For 8 crystals of space group P2_13, formation energy and mean nearest-neighbour distance were calculated with PBEsol in VASP and are tabulated below. Mean atomic masses are taken from the formulas rather than computed.

| crystal | mean atomic mass (u) | formation energy (eV/atom) | mean nearest-neighbour distance (Å) |
|---|---|---|---|
| PtSnS | 115.28 | −0.64 | 2.494 |
| ZrSb | 106.49 | −0.80 | 2.919 |
| BaPtP | 121.13 | −1.11 | 2.609 |
| RhSbSe | 101.21 | −0.60 | 2.548 |
| Hg3PIO4 | 91.52 | −1.12 | 1.953 |
| Hg3PBrO4 | 86.29 | −1.17 | 1.931 |
| PdSbSe | 102.38 | −0.45 | 2.614 |
| Hg3PClO4 | 81.35 | −1.19 | 1.916 |

Where the formation energy is higher, the mean nearest-neighbour distance is usually larger too. PtSnS and BaPtP run against this trend. The formation energy of PtSnS is higher (−0.64 eV/atom against −1.11 eV/atom), but its mean nearest-neighbour distance is smaller (2.494 Å against 2.609 Å).